# Results for point defects in crystals that contain oxygen: defect formation energy and gap between filled and empty levels

The table below contains 9 point defects in crystals that contain oxygen, together with their defect formation energy and gap between filled and empty levels as calculated in the unnamed code with r2SCAN.

| crystal | crystal structure | defect | defect formation energy (eV) | gap between filled and empty levels (eV) |
|---|---|---|---|---|
| Sc2O3 | C2/m | Sc vacancy (site 3 of 3), cell of 44 atoms | 13.806 | 0.000 |
| Ba2LaNbO6 | I4/m | Ba-on-La antisite, cell of 40 atoms | 5.024 | 0.000 |
| Si3GeO8 | P2/m | Si vacancy (site 1 of 2), cell of 47 atoms | 15.283 | 0.000 |
| Al3InO6 | R3 | Al vacancy (site 1 of 3), cell of 39 atoms | 12.387 | 0.232 |
| MgZnO2 | P3m1 | O vacancy (site 1 of 6), cell of 47 atoms | 7.306 | 0.602 |
| Zn2SnO4 | spinel | O vacancy, cell of 27 atoms | 2.966 | 1.059 |
| ScZn3AlO6 | R3m | O vacancy (site 2 of 6), cell of 32 atoms | 4.175 | 2.958 |
| Ba2TaBiO6 | R-3 | O interstitial, cell of 41 atoms | 0.752 | 3.100 |
| Al2Ga2GeO8 | C2/m | O interstitial, cell of 40 atoms | 2.654 | 3.570 |

- The 3 crystals that contain aluminium have a mean gap between filled and empty levels of 2.253 eV, while the others have a mean of 0.793 eV.
- In most cases, the crystals with a larger gap between filled and empty levels are those with a lower defect formation energy.
- One exception concerns the Al vacancy in Al3InO6 and the Ba-on-La antisite in Ba2LaNbO6. The gap between filled and empty levels is larger for the Al vacancy in Al3InO6 (0.232 eV) than for the Ba-on-La antisite in Ba2LaNbO6 (0.000 eV), while the defect formation energy of the Al vacancy in Al3InO6, at 12.387 eV, is higher than that of the Ba-on-La antisite in Ba2LaNbO6, at 5.024 eV.

The defects are neutral, and their energies refer to atoms exchanged with the pure elements.